**Minimum direct gaps of crystals of space group I-4m2, calculated**

Calculated values of minimum direct gaps follow for 10 crystals of space group I-4m2. Method: r2SCAN. Program: VASP 6.6.1. Unlike the other columns, mean atomic mass is not a calculated value. It is set by the formula.

| crystal | minimum direct gap (eV) | mean atomic mass (u) |
|---|---|---|
| Si4Ge5Pb | 0.2 | 68 |
| AlIn2Sb3 | 0.6 | 104 |
| GaIn2AsP2 | 0.8 | 73 |
| Y2H2C | 1.5 | 38 |
| AlIn2P3 | 1.8 | 58 |
| Si2C3 | 1.9 | 18 |
| Zn2CdS3 | 2.1 | 57 |
| Sc3Ge2N3O4 | 2.5 | 32 |
| Mg5TeSe4 | 2.7 | 57 |
| Mg5SeS4 | 3.7 | 33 |

Crystals with a larger minimum direct gap mostly have a lower mean atomic mass. An exception: Mg5TeSe4 has a larger minimum direct gap than Si2C3 (2.7 eV, 1.9 eV), but a higher mean atomic mass (57 u, 18 u).